Results for the density of states near the Fermi level and lattice parameter a of crystals with the bcc structure

We calculated the density of states near the Fermi level and lattice parameter a of 9 crystals with the bcc structure with rSCAN, using VASP, and collected the results in the table below.

| crystal | DOS within 0.2 eV of the Fermi level (states/eV per atom) | a (Å) |
|---|---|---|
| Ti | 2.202 | 3.2452 |
| Al | 0.385 | 3.1905 |
| Li | 0.444 | 3.4830 |
| Bi | 0.638 | 3.9665 |
| W | 0.402 | 3.1563 |
| Ni | 1.137 | 2.7582 |
| Zr | 1.751 | 3.5729 |
| In | 0.442 | 3.7558 |
| Sb | 0.594 | 3.7750 |

We found no systematic connection between the lattice parameter a and the density of states near the Fermi level here.